### Results for crystals of three elements: elastic constant C12, shear modulus and density

This table holds calculated elastic constant C12, shear modulus and density for 7 crystals of three elements. The calculations used vdW-DF2 and were run in VASP.

| crystal | structure | C12 (GPa) | shear modulus (GPa) | density (g/cm³) |
|---|---|---|---|---|
| Si7GeC8 | F-43m | 95.8 | 180 | 3.42 |
| Si7SnC8 | F-43m | 94.1 | 162 | 3.68 |
| LiBS2 | I-42d | 28.1 | 41 | 2.21 |
| MnNiF6 | R-3 | -2.4 | 36 | 3.92 |
| MnCoF6 | R-3 | -4.4 | 32 | 3.81 |
| SeCO | R3m | 4.8 | 4 | 2.42 |
| CSO | R3m | 6.1 | 4 | 1.54 |

The shear modulus and the elastic constant C12 tend to move together in this set: crystals with a higher shear modulus usually have a higher elastic constant C12. An exception to this is MnNiF6. Its shear modulus (36 GPa) is higher than that of CSO (4 GPa), yet its elastic constant C12 (-2.4 GPa) is lower than the 6.1 GPa of CSO. The highest elastic constant C12 in the table belongs to Si7GeC8 (95.8 GPa), the lowest to MnCoF6 (-4.4 GPa).